### Poisson's ratio, transverse speed of sound and Young's modulus of crystals of two elements

Below are 11 crystals of two elements with their Poisson's ratio, transverse speed of sound and Young's modulus, all computed with PBE using VASP.

```
crystal,structure,Poisson's ratio,transverse speed of sound (km/s),Young's modulus (GPa)
TiCo,CsCl type,0.319,3.17,177.4
WSi2,P6_222,0.227,3.89,361.9
AgAu,R-3m,0.397,1.34,70.7
TcO3,ReO3 type,0.269,5.03,294.7
ZrC,rock salt,0.207,4.98,390.8
FeO,R-3m,0.370,2.89,140.0
YN,zinc blende,0.366,2.66,90.0
SiO2,P6_222,0.398,3.53,82.8
CuRh,Pmma,0.353,2.37,158.4
ZnAg3,Cmmm,0.364,1.70,74.0
PrCd3,Fm-3m,0.352,1.38,41.1
```

Sorting by Young's modulus roughly reverses the order by Poisson's ratio, with lower Poisson's ratios mostly among crystals of higher Young's modulus. An exception: FeO has a higher Young's modulus than PrCd3 (140.0 GPa against 41.1 GPa), yet its Poisson's ratio is higher (0.370 against 0.352).